Each row of the table belongs to one of 6 films with (110) faces that contain nitrogen and shows its minimum direct gap, ionisation energy and electron affinity, as SIESTA calculates them with LDA. Before these calculations, the crystal structures were relaxed with r2SCAN.

| crystal | crystal structure | film | minimum direct gap (eV) | ionisation energy (eV) | electron affinity (eV) |
|---|---|---|---|---|---|
| NbN(110) | I4_1md | 17.5 Å | 0.295 | 2.9 | 2.667 |
| AlN(110) | rock salt | 10.0 Å | 1.256 | 4.8 | 3.572 |
| GaN(110) | zinc blende | 8.0 Å | 1.699 | 5.9 | 4.356 |
| Ge2N2O(110) | Cmc2_1 | 9.8 Å | 2.191 | 6.7 | 4.676 |
| LiGe2N3(110) | Cmc2_1 | 14.3 Å | 2.631 | 5.9 | 3.298 |
| BN(110) | zinc blende | 11.5 Å | 2.788 | 7.0 | 4.606 |

The ionisation energy ranges from 2.9 eV for NbN(110) to 7.0 eV for BN(110). As a rule, the minimum direct gap is larger where the ionisation energy is higher. The tendency does not hold for Ge2N2O(110) and LiGe2N3(110). Although Ge2N2O(110) has a higher ionisation energy (6.7 eV against 5.9 eV), its minimum direct gap is smaller than that of LiGe2N3(110) (2.191 eV against 2.631 eV).